UPET calculations with PET-MAD-S 1.6 supplied the minimum optical phonon frequency and volume per atom of the 13 crystals of 5 elements tabulated below.

```
crystal                 min. optical phonon at Γ (cm⁻¹)  volume per atom (Å³)
Ge2Pb2TeSe2S (P4/mmm)                              -151                 27.19
ZnAg2SnSe3S (Cm)                                     37                 25.40
ZnCu2SnSe3S (Cm)                                     63                 22.29
Ag2HgSnTe2S2 (Fmm2)                                  20                 29.11
Al4In4Sb3AsP4 (R3m)                                  41                 26.64
Zn2Pb2TeSe2S (P3m1)                                 -48                 30.45
Na2HgSnTe2S2 (Fmm2)                                  19                 32.40
ScAlCu2SeS3 (P1)                                     61                 20.29
Li2SeC2SN2 (Pm)                                      51                 21.89
Cs2GaTlBr3F3 (R3m)                                  -66                 28.08
Cs2GeSnBr2Cl4 (I4/mmm)                             -107                 33.45
YInMoSiS8 (I-4m2)                                   -44                 24.35
HfWSiGeO8 (P-1)                                     120                 10.12
```

Of the crystals listed, Cs2GeSnBr2Cl4 has the largest volume per atom, 33.45 Å³, and HfWSiGeO8 the smallest, 10.12 Å³. Crystals with a larger volume per atom tend to have a lower minimum optical phonon frequency. Against the trend, Na2HgSnTe2S2 combines a larger volume per atom than Ge2Pb2TeSe2S (32.40 Å³ versus 27.19 Å³) with a higher minimum optical phonon frequency (19 cm⁻¹ versus -151 cm⁻¹). Likewise, Ag2HgSnTe2S2 has a larger volume per atom than YInMoSiS8 (29.11 Å³ compared with 24.35 Å³), while its minimum optical phonon frequency is higher, at 20 cm⁻¹ against -44 cm⁻¹. Among the 4 crystals that contain tellurium, the volume per atom averages 29.79 Å³. The remaining crystals average 23.61 Å³. A negative value in the phonon table marks an imaginary frequency. The presence of one means this form of the structure is not stable.